Overview of the calculated change in volume per atom and maximum gap near the Fermi level of point defects in crystals that contain carbon

Listed below are the change in volume per atom and maximum gap near the Fermi level of 10 point defects in crystals that contain carbon, as calculated with PBE using VASP.

| crystal | crystal structure | defect | change in volume (%) | max. gap near the Fermi level (eV) |
|---|---|---|---|---|
| AlAuC2N4 | C2/m | 16.7% B | −1.5 | 2.312 |
| SiC | P6_3mc | 25% N, −1.5% biaxial strain in the (0001) plane | −0.9 | 1.583 |
| Si5PbC6 | P3m1 | Al-doped, cell of 36 atoms | 0.7 | 0.564 |
| Si4SnC5 | I-4m2 | N-doped, cell of 50 atoms | −0.5 | 1.063 |
| CsY2AsC | P4mm | 8.33% Ca, +1% biaxial strain in the (001) plane | 0.0 | 0.455 |
| Si3C5 | P-43m | N-doped, cell of 32 atoms | −3.2 | 1.444 |
| Si3SnC4 | R3m | Bi-doped, cell of 32 atoms | 1.1 | 0.489 |
| HfC | P6_3mc | 6.25% N | −0.6 | 0.770 |
| SnC | wurtzite | Al-doped, −0.75% biaxial strain in the (0001) plane, cell of 36 atoms | −0.5 | 0.940 |
| TiSiC2 | P3m1 | Al-doped, cell of 48 atoms | 0.7 | 0.422 |

The largest change in volume per atom in the table is found for Bi-doped Si3SnC4, at 1.1 %, and the smallest for N-doped Si3C5, at −3.2 %. Where the change in volume per atom is larger, the maximum gap near the Fermi level is mostly smaller. Counter to this tendency, the maximum gap near the Fermi level of Al-doped Si5PbC6 (0.564 eV) is larger than that of CsY2AsC with 8.33% Ca (0.455 eV), even though the change in volume per atom of Al-doped Si5PbC6 is larger (0.7 % vs 0.0 %).